Calculations with PBEsol, run in VASP, provide the density of states near the Fermi level, substitution energy and change in volume per atom of the 8 titanium-doped crystals listed below.

```
crystal,crystal structure,defect,DOS within 0.4 eV of the Fermi level (states/eV per atom),substitution energy (eV),change in volume (%)
Hf4C3N,Pm-3m,"Ti-doped, cell of 32 atoms",0.2,0.6,-0.98
Zr2CN,R-3m,"Ti-doped, cell of 28 atoms",0.3,0.5,-1.38
Hf2CN,C2/m,"Ti-doped, cell of 32 atoms",0.2,0.5,-0.93
ZrHfC2,P4/mmm,"Ti-doped, cell of 32 atoms",0.2,0.4,-1.30
Ta2W2Mo,R3m,"Ti-doped, cell of 35 atoms",0.6,0.4,0.11
Ta2NbIr,Heusler,"Ti-doped, cell of 32 atoms",0.5,0.2,-0.36
TaNbCr4,F-43m,"Ti-doped, cell of 24 atoms",0.9,-0.1,-0.44
Nb4Al2CN,P-3m1,"Ti-doped, cell of 32 atoms",0.4,-0.5,-0.49
```

As a rule, those crystals whose change in volume per atom is larger also have a density of states near the Fermi level that is higher. An exception is Ti-doped Hf4C3N compared with Ti-doped Zr2CN. Its change in volume per atom is larger: -0.98 % versus -1.38 %. Its density of states near the Fermi level is lower: 0.2 states/eV per atom versus 0.3 states/eV per atom. The change in volume per atom is largest for Ti-doped Ta2W2Mo, with 0.11 %, and smallest for Ti-doped Zr2CN, with -1.38 %. Only neutral defects are treated, and the energies assume that atoms are exchanged with the pure elements.